# Crystals of three elements, with net spin moment per atom and formation energy

We calculated the net spin moment per atom and formation energy of 9 crystals of three elements with PBE, using VASP 6.6.1. The table collects the results. Unlike the other columns, the mean atomic mass is taken from the formula alone.

| crystal | structure | net moment per atom (μB) | formation energy (eV/atom) | mean atomic mass (u) |
|---|---|---|---|---|
| Na6MnP4 | P6_3mc | 0.09 | -0.323 | 28.8 |
| V10BC9 | P3m1 | 0.00 | 0.053 | 31.4 |
| Cr6Be15Cu8 | Fm-3m | 0.00 | -0.016 | 32.9 |
| V5Si2C | I4/mcm | 0.00 | -0.443 | 40.4 |
| AlFe2Co | P4/mmm | 1.48 | -0.211 | 49.4 |
| Mn6Zn2Cu5 | I-42m | 0.00 | 0.166 | 59.9 |
| In2Ni8As | P4/mmm | 0.00 | -0.124 | 70.4 |
| Ta6Mn4Al5 | P4_2/mnm | 0.44 | -0.107 | 96.0 |
| In9Ni2Pt11 | C2/m | 0.00 | -0.381 | 149.8 |

In this table the formation energy and the net spin moment per atom show no clear relation.